## Minimum direct gap, lattice parameter b and mean nearest-neighbour distance for crystals of space group Pmmm: calculated values

Below, the minimum direct gap, lattice parameter b and mean nearest-neighbour distance are listed for 8 crystals of space group Pmmm. These values were obtained from calculations with LDA in VASP. Unlike the other columns, the mean atomic mass follows from the formula and not from the calculations.

```
crystal     minimum direct gap (eV)  mean atomic mass (u)  b (Å)  mean nearest-neighbour distance (Å)
CsPbIBrCl                     1.015                116.47  5.814                                3.107
Si2SnPbO8                     1.046                 42.51  6.327                                1.837
RbPbI2Br                      1.940                125.27  5.683                                3.209
BaSrZrPbO6                    2.198                 61.94  5.871                                2.236
Na4BrCl3                      3.336                 34.78  5.162                                2.827
K4BrCl3                       4.442                 42.83  5.232                                3.156
Rb4BrCl3                      4.463                 66.02  5.437                                3.286
Cs4BrCl3                      4.565                 89.74  5.697                                3.448
```

The minimum direct gap ranges from 1.015 eV for CsPbIBrCl to 4.565 eV for Cs4BrCl3. A tendency can be seen for the minimum direct gap to be larger where the mean nearest-neighbour distance is larger.

This does not hold for CsPbIBrCl and BaSrZrPbO6. The mean nearest-neighbour distance of CsPbIBrCl is larger (3.107 Å against 2.236 Å), but its minimum direct gap is smaller, at 1.015 eV against 2.198 eV. The tendency is also broken by RbPbI2Br and Na4BrCl3. Although a larger mean nearest-neighbour distance is found for RbPbI2Br (3.209 Å, compared with 2.827 Å for Na4BrCl3), its minimum direct gap, 1.940 eV, is smaller than the 3.336 eV of Na4BrCl3.